In this section I turn to 20 crystals of space group P4/mmm. Their Debye temperature and elastic constant C33, as listed below, come from calculations with SevenNet-0 that I carried out in SevenNet.

| crystal | elastic Debye temperature (K) | C33 (GPa) |
|---|---|---|
| BaHfSO2 | 403.06 | 228.81 |
| Al2CoCu | 354.25 | 139.65 |
| CoCuMo2 | 289.87 | 449.52 |
| Sr2ScNbO6 | 547.40 | 262.87 |
| PbBi | 74.33 | 47.24 |
| Nb4WMo5 | 229.17 | 276.18 |
| Sr3Hf2NbO9 | 471.65 | 316.60 |
| Hf2CoCu | 176.30 | 163.67 |
| Zr2SN | 387.79 | 335.01 |
| Hg2TeSe | 118.64 | 64.54 |
| FeNiPt2 | 292.30 | 209.41 |
| Tl2PBr | 107.88 | 77.95 |
| Co6PdPt | 302.90 | 196.23 |
| TaCo2Ru | 314.58 | 272.86 |
| CoPt | 296.24 | 245.49 |
| AlNi6Ru | 429.45 | 278.17 |
| Cd2TeSe | 190.40 | 83.94 |
| TaCo2Ag | 261.17 | 228.55 |
| Al2FeRu | 454.56 | 219.94 |
| Pb2TeSe | 170.48 | 100.70 |

A higher elastic constant C33 goes, in most cases, with a higher Debye temperature. I note an exception in CoCuMo2 and Al2FeRu. Although CoCuMo2 has a higher elastic constant C33 (449.52 GPa) than Al2FeRu (219.94 GPa), its Debye temperature of 289.87 K is lower than the 454.56 K found for Al2FeRu. Similar elastic constants C33 do not imply similar Debye temperatures, as Nb4WMo5 and AlNi6Ru show: 276.18 GPa and 278.17 GPa in elastic constant C33, but 229.17 K and 429.45 K in Debye temperature.

Calculations of this kind do not show whether all of these crystals can be made, and some of them exist only on paper.